### Point defects in crystals that contain silicon compared by outward shift of the neighbours, maximum shift of a host atom and defect formation energy

Each row of the table is one of 11 point defects in crystals that contain silicon, and the columns give the outward shift of the neighbours, maximum shift of a host atom and defect formation energy. These values were obtained by calculation with PET-OMat-S+D3(BJ) in UPET 0.3.1.

```json
[
  {"crystal": "Si5SnC6", "crystal structure": "P3m1", "defect": "C vacancy (site 4 of 6), cell of 47 atoms", "mean outward shift of neighbours (Å)": 0.05, "max. shift of a host atom (Å)": 0.08, "defect formation energy (eV)": 3.354},
  {"crystal": "BaSi2", "crystal structure": "P4_332", "defect": "Ba vacancy, cell of 47 atoms", "mean outward shift of neighbours (Å)": -0.01, "max. shift of a host atom (Å)": 0.11, "defect formation energy (eV)": 2.683},
  {"crystal": "Si2GeN4", "crystal structure": "P2_1/m", "defect": "Si-on-Ge antisite, cell of 28 atoms", "mean outward shift of neighbours (Å)": -0.08, "max. shift of a host atom (Å)": 0.08, "defect formation energy (eV)": -2.470},
  {"crystal": "Si2GeSn3N8", "crystal structure": "Pm", "defect": "Si-on-Sn antisite (site 2 of 3), cell of 28 atoms", "mean outward shift of neighbours (Å)": -0.24, "max. shift of a host atom (Å)": 0.32, "defect formation energy (eV)": -2.670},
  {"crystal": "RuSi", "crystal structure": "P2_13", "defect": "Ru vacancy, cell of 31 atoms", "mean outward shift of neighbours (Å)": -0.07, "max. shift of a host atom (Å)": 0.17, "defect formation energy (eV)": 0.310},
  {"crystal": "TiSiC2", "crystal structure": "P3m1", "defect": "C vacancy (next to 1 Si and 3 Ti), cell of 35 atoms", "mean outward shift of neighbours (Å)": -0.10, "max. shift of a host atom (Å)": 0.16, "defect formation energy (eV)": 0.222},
  {"crystal": "Si3Ge3N8", "crystal structure": "P-6", "defect": "N vacancy (next to 3 Si), cell of 27 atoms", "mean outward shift of neighbours (Å)": -0.06, "max. shift of a host atom (Å)": 0.07, "defect formation energy (eV)": 4.753},
  {"crystal": "SiGe3Sn2N8", "crystal structure": "R3m", "defect": "Sn vacancy (4-fold site), cell of 27 atoms", "mean outward shift of neighbours (Å)": 0.02, "max. shift of a host atom (Å)": 0.05, "defect formation energy (eV)": 8.105},
  {"crystal": "CoSi", "crystal structure": "P2_13", "defect": "Co vacancy, cell of 31 atoms", "mean outward shift of neighbours (Å)": -0.04, "max. shift of a host atom (Å)": 0.11, "defect formation energy (eV)": 1.852},
  {"crystal": "Si5GeSnC5", "crystal structure": "Cm", "defect": "C vacancy (site 3 of 3), cell of 35 atoms", "mean outward shift of neighbours (Å)": 0.01, "max. shift of a host atom (Å)": 0.44, "defect formation energy (eV)": 0.385},
  {"crystal": "SiGe3O8", "crystal structure": "P2/m", "defect": "Ge vacancy (site 2 of 2), cell of 47 atoms", "mean outward shift of neighbours (Å)": 0.04, "max. shift of a host atom (Å)": 0.08, "defect formation energy (eV)": 11.574}
]
```

There is a tendency here, though not a strict law. A higher defect formation energy generally goes with a larger outward shift of the neighbours. The trend breaks for the N vacancy in Si3Ge3N8 and the C vacancy in Si5GeSnC5: the N vacancy in Si3Ge3N8 has a higher defect formation energy (4.753 eV, against 0.385 eV for the C vacancy in Si5GeSnC5), but the outward shift of the neighbours of the N vacancy in Si3Ge3N8 is smaller, at -0.06 Å against 0.01 Å. For defect formation energy, the table runs from -2.670 eV for the Si-on-Sn antisite in Si2GeSn3N8 up to 11.574 eV for the Ge vacancy in SiGe3O8.

These are neutral defects. Their energies are for exchanging atoms with the pure elements.